# Computed maximum atomic spin moment and degree of spin polarisation near the Fermi level for crystals that contain palladium

Calculated values, PBEsol in Quantum ESPRESSO 7.5: maximum atomic spin moment and degree of spin polarisation near the Fermi level for 12 crystals that contain palladium, one row per crystal. The mean atomic mass is fixed by the formula, so it is not part of the calculated results.

| crystal | max. spin moment of an atom (μB) | degree of spin polarisation (%) | mean atomic mass (u) |
|---|---|---|---|
| MnGaPd2 (Heusler) | 3.728 | 19.94 | 84 |
| Mn2AgPdAs2 (P-4m2) | 3.669 | 35.36 | 79 |
| Fe2Pd3Pt3 (P4mm) | 3.314 | 39.75 | 127 |
| Fe2Ni2Pd3Pt (Pmm2) | 3.173 | 57.70 | 93 |
| FeCoPdRh (Pmmm) | 2.980 | 29.56 | 81 |
| Fe4Ni2PdPt (Pmm2) | 2.873 | 51.97 | 80 |
| Fe6PdPt (P4/mmm) | 2.735 | 63.19 | 80 |
| CoPd (CsCl type) | 2.025 | 88.18 | 83 |
| Co2NiPd2 (R3m) | 1.867 | 62.15 | 78 |
| Ni2PdPt (C2/m) | 0.833 | 70.47 | 105 |
| Ni3PdPt4 (P4mm) | 0.785 | 40.65 | 133 |
| Ni3Pd (P-6m2) | 0.769 | 81.23 | 71 |

- The degree of spin polarisation near the Fermi level of CoPd, 88.18 %, is the highest degree of spin polarisation near the Fermi level here, while that of MnGaPd2, 19.94 %, is the lowest degree of spin polarisation near the Fermi level.
- I see a tendency for the maximum atomic spin moment to be smaller where the degree of spin polarisation near the Fermi level is higher.
- Compare Fe6PdPt and Ni3PdPt4. The degree of spin polarisation near the Fermi level of Fe6PdPt is higher (63.19 % against 40.65 %), and still its maximum atomic spin moment is larger (2.735 μB against 0.785 μB).